### Computed electron affinity, mean nearest-neighbour distance, minimum direct gap and ionisation energy of films with (110) faces

Calculations with PBEsol in the unnamed plane-wave code supplied the electron affinity, mean nearest-neighbour distance, minimum direct gap and ionisation energy shown here for 9 films with (110) faces.

```json
[
  {"crystal": "WSiO4(110)", "crystal structure": "I4_1md", "film": "6.5 Å", "electron affinity (eV)": 4.5, "mean nearest-neighbour distance (Å)": 1.713, "minimum direct gap (eV)": 0.356, "ionisation energy (eV)": 4.75},
  {"crystal": "CuP2(110)", "crystal structure": "P2_1/c", "film": "3.5 Å", "electron affinity (eV)": 4.5, "mean nearest-neighbour distance (Å)": 2.226, "minimum direct gap (eV)": 0.557, "ionisation energy (eV)": 4.88},
  {"crystal": "In2SbAs(110)", "crystal structure": "–", "film": "9 Å, Sb at the surface", "electron affinity (eV)": 3.9, "mean nearest-neighbour distance (Å)": 2.650, "minimum direct gap (eV)": 0.614, "ionisation energy (eV)": 4.47},
  {"crystal": "CdGeAs2(110)", "crystal structure": "I-42d", "film": "12.6 Å", "electron affinity (eV)": 4.4, "mean nearest-neighbour distance (Å)": 2.470, "minimum direct gap (eV)": 0.688, "ionisation energy (eV)": 4.99},
  {"crystal": "GaCuSe2(110)", "crystal structure": "I-42d", "film": "9.8 Å", "electron affinity (eV)": 4.1, "mean nearest-neighbour distance (Å)": 2.361, "minimum direct gap (eV)": 1.048, "ionisation energy (eV)": 5.17},
  {"crystal": "ZnBeTe2(110)", "crystal structure": "I-42d", "film": "10.3 Å", "electron affinity (eV)": 3.6, "mean nearest-neighbour distance (Å)": 2.448, "minimum direct gap (eV)": 2.061, "ionisation energy (eV)": 5.23},
  {"crystal": "TaGaO4(110)", "crystal structure": "I4_1/amd", "film": "6.8 Å", "electron affinity (eV)": 4.5, "mean nearest-neighbour distance (Å)": 1.878, "minimum direct gap (eV)": 3.144, "ionisation energy (eV)": 7.61},
  {"crystal": "Si2N2O(110)", "crystal structure": "Cmc2_1", "film": "4.7 Å", "electron affinity (eV)": 3.4, "mean nearest-neighbour distance (Å)": 1.636, "minimum direct gap (eV)": 3.581, "ionisation energy (eV)": 6.82},
  {"crystal": "Y2Si2O7(110)", "crystal structure": "C2/m", "film": "16.1 Å", "electron affinity (eV)": 2.1, "mean nearest-neighbour distance (Å)": 1.739, "minimum direct gap (eV)": 4.289, "ionisation energy (eV)": 6.37}
]
```

Values of ionisation energy range from 4.47 eV for In2SbAs(110) up to 7.61 eV for TaGaO4(110). Sorting by ionisation energy shows a tendency: the higher the ionisation energy, the larger the minimum direct gap, with some departures.

For TaGaO4(110) (ionisation energy 7.61 eV, minimum direct gap 3.144 eV) and Y2Si2O7(110) (ionisation energy 6.37 eV, minimum direct gap 4.289 eV), the tendency fails: the higher ionisation energy belongs to TaGaO4(110), yet its minimum direct gap is smaller. Of the entries, 4 contain oxygen. Their mean ionisation energy is 6.39 eV, against 4.95 eV for the remainder.